Crystals that contain magnesium: mean nearest-neighbour distance and minimum direct gap

The table below covers 10 crystals that contain magnesium. The mean nearest-neighbour distance and minimum direct gap in it were calculated with RPBE+D3, using VASP. Keep in mind that the mean atomic mass comes from the formula, not from the calculations.

| crystal | mean atomic mass (u) | mean nearest-neighbour distance (Å) | minimum direct gap (eV) |
|---|---|---|---|
| MgZn2CdTe4 (Pm) | 97.23 | 2.7065 | 1.13 |
| Mg2Zn4Te3Se3 (P3m1) | 77.49 | 2.5497 | 0.80 |
| MgZn2CdSe4 (Pm) | 72.92 | 2.5029 | 1.34 |
| MgZn2CdS4 (Pm) | 49.46 | 2.3783 | 2.10 |
| Mg3ZnO4 (Pm-3m) | 25.29 | 2.1366 | 3.26 |
| Mg3ZnO4 (R-3m) | 25.29 | 2.1258 | 3.21 |
| Mg3ZnO4 (P4/mmm) | 25.29 | 2.1221 | 3.36 |
| Mg3ZnO4 (Cmmm) | 25.29 | 2.1202 | 3.28 |
| MgSnO2 (P4mm) | 43.75 | 2.0759 | 1.87 |
| MgZn2O3 (I-4m2) | 33.84 | 1.9990 | 1.48 |

A crystal with a higher mean atomic mass here usually also has a larger mean nearest-neighbour distance, though it isn't a strict rule. If you compare MgSnO2 with Mg3ZnO4 (Pm-3m), it goes against the trend. MgSnO2 has the higher mean atomic mass (43.75 u against 25.29 u), and still its mean nearest-neighbour distance (2.0759 Å) is smaller than that of Mg3ZnO4 (Pm-3m) (2.1366 Å). In the series MgZn2CdS4 2.3783 Å, MgZn2CdSe4 2.5029 Å, MgZn2CdTe4 2.7065 Å, one element is swapped for the next one down its group, and the mean nearest-neighbour distance increases at each step.